Net spin moment per atom and Fermi velocity for crystals of three elements

Below are net spin moment per atom and Fermi velocity of 7 crystals of three elements, all computed with rVV10 in VASP 6.6.1. The structures used here were relaxed with PBEsol in advance.

| crystal | structure | net moment per atom (μB) | mean Fermi velocity (×10⁵ m/s) |
|---|---|---|---|
| MnAl2Ni | P4/mmm | 0.23 | 3.7 |
| MnCoNi2 | C2/m | 1.25 | 2.3 |
| Fe2CoNi | Heusler | 1.92 | 1.9 |
| Mn2CdSi | P4/mmm | 1.09 | 4.0 |
| Fe2CoNi | P4/mmm | 1.92 | 2.1 |
| Fe2CoPd | P4/mmm | 1.85 | 3.1 |
| BaMnAu2 | P4/mmm | 1.03 | 4.8 |

Of all entries, BaMnAu2 has the highest Fermi velocity (4.8 ×10⁵ m/s) and Fe2CoNi (Heusler) the lowest (1.9 ×10⁵ m/s). Crystals with a higher Fermi velocity mostly have a smaller net spin moment per atom. Mn2CdSi and MnAl2Ni break the pattern. The Fermi velocity of Mn2CdSi is higher (4.0 ×10⁵ m/s against 3.7 ×10⁵ m/s), but its net spin moment per atom is larger (1.09 μB against 0.23 μB). The 4 entries that contain cobalt average 2.4 ×10⁵ m/s in Fermi velocity, against 4.2 ×10⁵ m/s for all other entries.